Band gap and effective electron mass of single layers

This data set lists the band gap and effective electron mass of 19 single layers, all calculated with PBEsol in GPAW 26.7.0. The geometries were not relaxed with the method used for the values here, but with r2SCAN.

```
crystal,band gap (eV),electron mass (mₑ)
BiSbTe3,0.779,0.10
BiSbSe3,0.618,0.12
Ga3Se2S,2.057,0.18
In3Se2S,1.536,0.20
BiSbS3,0.803,0.20
ScBiSb2S6,1.088,0.28
InBi2SbTe6,0.571,0.32
W2MoTe4Se2,1.109,0.42
W2MoTe3Se2S,1.228,0.45
W2MoTeSe2S3,1.471,0.47
ZnI2,2.192,0.49
MgSn3O4,2.606,0.52
WMoTe2SeS,1.159,0.54
W2Mo2Te4SeS3,1.107,0.54
ZnSn3O4,2.543,0.62
CdI2,2.628,0.69
MgI2,3.942,0.89
SnPHO3,4.209,2.08
CdSn3O4,1.453,5.06
```

CdSn3O4 has the largest effective electron mass in this set, 5.06 mₑ, while BiSbTe3 has the smallest, 0.10 mₑ. There is a tendency, with some exceptions, for the effective electron mass to be larger in crystals where the band gap is larger. Ga3Se2S and W2Mo2Te4SeS3 go against this tendency. The band gap of Ga3Se2S (2.057 eV) is larger than that of W2Mo2Te4SeS3 (1.107 eV), yet its effective electron mass (0.18 mₑ) is smaller than the effective electron mass of W2Mo2Te4SeS3 (0.54 mₑ). A further exception is MgSn3O4 compared with CdSn3O4: MgSn3O4 has the larger band gap (2.606 eV against 1.453 eV), yet its effective electron mass of 0.52 mₑ is smaller than the 5.06 mₑ found for CdSn3O4. Averaged over the 4 crystals that contain oxygen, the effective electron mass is 2.07 mₑ. For the remaining crystals the mean is 0.39 mₑ.